### How crystals that contain nickel compare in band gap and maximum atomic spin moment

For 16 crystals that contain nickel, we calculate the band gap and maximum atomic spin moment with HSE06, running the calculations in VASP 6.6.1, and collect the results in the table below. The atomic positions and cell shapes are relaxed beforehand with r2SCAN.

| crystal | structure | band gap (eV) | max. spin moment of an atom (μB) |
|---|---|---|---|
| Mg4ZnNi3O8 | P-6m2 | 2.486 | 0.2 |
| NaNiO2 | C2/m | 1.869 | 0.9 |
| NiAsO4 | I4_1md | 1.179 | 1.1 |
| In2NiO4 | I4/mmm | 0.000 | 1.6 |
| Mg3NiO4 | Pm-3m | 5.049 | 1.6 |
| CsRbNi2Cl6 | P-6m2 | 4.081 | 1.6 |
| Rb2ZnNiCl6 | P-3m1 | 4.267 | 1.6 |
| ZrNiO3 | R-3 | 4.675 | 1.7 |
| Mg2ZnNiO4 | Pm | 2.312 | 1.7 |
| BaSrNiWO6 | F-43m | 4.123 | 1.7 |
| NiSb2O6 | P-31m | 3.427 | 1.8 |
| Ba2NiF6 | I4/mmm | 5.450 | 1.8 |
| Mg4Zn2CoNiF16 | P-1 | 5.285 | 2.8 |
| Ti2FeNiO6 | R3 | 1.942 | 3.7 |
| MnNi2O4 | spinel | 0.000 | 3.8 |
| MgFe4NiO8 | R3m | 2.401 | 4.2 |

In these crystals, the band gap does not follow the maximum atomic spin moment in any clear way. Split the table in two: 12 crystals contain oxygen and average a band gap of 2.455 eV, and the remaining ones average 4.771 eV.

Such calculations cannot tell whether all of these crystals can be made. A few of them exist only on paper.